Calculated gap between filled and empty levels and maximum shift of a host atom for a set of sulfur interstitials

For 9 sulfur interstitials, gap between filled and empty levels and maximum shift of a host atom were calculated with PBE+D3(BJ) in VASP and are tabulated below.

```
crystal     crystal structure                                                                      defect  gap between filled and empty levels (eV)  max. shift of a host atom (Å)
W2MoTeS5                   Cm                                            S interstitial, cell of 28 atoms                                     0.979                           1.57
Sn2SeS3                  C2/m                                            S interstitial, cell of 25 atoms                                     0.329                           1.46
Sb6Te6Se2S                 Cm                                            S interstitial, cell of 31 atoms                                     0.203                           1.16
TiSnS4                   P3m1                                            S interstitial, cell of 25 atoms                                     0.477                           1.09
MoSeS                  P6_3mc  S interstitial, +1.5% biaxial strain in the (0001) plane, cell of 25 atoms                                     0.075                           1.06
ZrHfSe2S2               P-3m1                                            S interstitial, cell of 25 atoms                                     0.110                           1.04
Ga3InSe3S                P3m1                                            S interstitial, cell of 33 atoms                                     0.560                           0.83
GeSnSe3S                 P3m1                                            S interstitial, cell of 25 atoms                                     0.000                           0.78
SnSeS                  P6_3mc  S interstitial, +1.6% biaxial strain in the (0001) plane, cell of 25 atoms                                     0.000                           0.53
```

Where the maximum shift of a host atom is larger, the gap between filled and empty levels is usually larger too. One departure: the S interstitial in Sb6Te6Se2S exceeds the S interstitial in Ga3InSe3S in maximum shift of a host atom (1.16 Å against 0.83 Å), while its gap between filled and empty levels of 0.203 eV is smaller than the 0.560 eV of the S interstitial in Ga3InSe3S.